### Degree of spin polarisation near the Fermi level, maximum atomic spin moment and maximum zone-centre phonon frequency without LO shift of crystals of the CsCl type

Calculations with PBEsol in VASP 6.6.1 gave the degree of spin polarisation near the Fermi level, maximum atomic spin moment and maximum zone-centre phonon frequency without LO shift of 8 crystals of the CsCl type shown in the table.

```json
[
  {"crystal": "ThGd", "degree of spin polarisation (%)": 18.7, "max. spin moment of an atom (μB)": 6.846, "max. phonon at Γ, no LO shift (cm⁻¹)": 99},
  {"crystal": "ThDy", "degree of spin polarisation (%)": 64.8, "max. spin moment of an atom (μB)": 4.614, "max. phonon at Γ, no LO shift (cm⁻¹)": 104},
  {"crystal": "SmCd", "degree of spin polarisation (%)": 87.2, "max. spin moment of an atom (μB)": 5.506, "max. phonon at Γ, no LO shift (cm⁻¹)": 109},
  {"crystal": "FePt", "degree of spin polarisation (%)": 82.3, "max. spin moment of an atom (μB)": 2.961, "max. phonon at Γ, no LO shift (cm⁻¹)": 170},
  {"crystal": "CoPt", "degree of spin polarisation (%)": 81.8, "max. spin moment of an atom (μB)": 1.886, "max. phonon at Γ, no LO shift (cm⁻¹)": 208},
  {"crystal": "CoOs", "degree of spin polarisation (%)": 63.4, "max. spin moment of an atom (μB)": 1.196, "max. phonon at Γ, no LO shift (cm⁻¹)": 212},
  {"crystal": "CoRu", "degree of spin polarisation (%)": 52.8, "max. spin moment of an atom (μB)": 1.287, "max. phonon at Γ, no LO shift (cm⁻¹)": 219},
  {"crystal": "MnRu", "degree of spin polarisation (%)": 65.8, "max. spin moment of an atom (μB)": 2.906, "max. phonon at Γ, no LO shift (cm⁻¹)": 231}
]
```

The highest maximum zone-centre phonon frequency without LO shift in the table is that of MnRu (231 cm⁻¹), the lowest that of ThGd (99 cm⁻¹). A larger maximum atomic spin moment mostly goes with a lower maximum zone-centre phonon frequency without LO shift. MnRu departs from the tendency relative to CoOs: maximum atomic spin moment 2.906 μB against 1.196 μB, maximum zone-centre phonon frequency without LO shift 231 cm⁻¹ against 212 cm⁻¹. Its maximum zone-centre phonon frequency without LO shift is thus higher although its maximum atomic spin moment is larger. For the 3 entries that contain cobalt, the mean maximum zone-centre phonon frequency without LO shift is 213 cm⁻¹. It is 143 cm⁻¹ for all other entries.